## Calculated density and lattice parameter a: crystals with the hcp structure

The following 7 crystals with the hcp structure are listed with their density and lattice parameter a, as calculated in tblite with GFN1-xTB.

```
crystal	density (g/cm³)	a (Å)
Ir	20.72	2.76
Ru	11.94	2.73
Rh	11.88	2.71
Pd	11.13	2.76
Ag	9.47	2.98
Ge	6.57	2.90
Ti	4.34	2.96
```

As a tendency, density is lower in crystals whose lattice parameter a is larger. The tendency does not hold for Ir and Rh. Although the lattice parameter a of Ir (2.76 Å) is larger than that of Rh (2.71 Å), its density (20.72 g/cm³) is higher than that of Rh (11.88 g/cm³). The largest lattice parameter a belongs to Ag, at 2.98 Å. The smallest belongs to Rh, at 2.71 Å.